# Crystals of four elements and their calculated density and Debye temperature

We have now completed PBE calculations in VASP for 11 crystals of four elements, and the table below gives the resulting density and Debye temperature for each of them.

```json
[
  {"crystal": "Zr4Co4Bi3Sb (P-43m)", "density (g/cm³)": 9.44, "elastic Debye temperature (K)": 325},
  {"crystal": "BaSrHf2O6 (Cmmm)", "density (g/cm³)": 7.78, "elastic Debye temperature (K)": 479},
  {"crystal": "YSc2In2N5 (C2/m)", "density (g/cm³)": 6.21, "elastic Debye temperature (K)": 567},
  {"crystal": "CsHgIBr2 (P4/mmm)", "density (g/cm³)": 5.22, "elastic Debye temperature (K)": 119},
  {"crystal": "InBPN (R3m)", "density (g/cm³)": 5.00, "elastic Debye temperature (K)": 523},
  {"crystal": "Al2Ga2Sb3As (Pm)", "density (g/cm³)": 4.63, "elastic Debye temperature (K)": 280},
  {"crystal": "RbKZn2F6 (Fm-3m)", "density (g/cm³)": 4.25, "elastic Debye temperature (K)": 384},
  {"crystal": "AlGaAsP (I2_12_12_1)", "density (g/cm³)": 3.79, "elastic Debye temperature (K)": 403},
  {"crystal": "NaLiSc2F8 (P2/m)", "density (g/cm³)": 3.10, "elastic Debye temperature (K)": 343},
  {"crystal": "K2NaYF6 (Fm-3m)", "density (g/cm³)": 2.88, "elastic Debye temperature (K)": 323},
  {"crystal": "Mg2SiSnP4 (I-4)", "density (g/cm³)": 2.85, "elastic Debye temperature (K)": 381}
]
```

Knowing the density of a crystal in this table tells us little about its Debye temperature.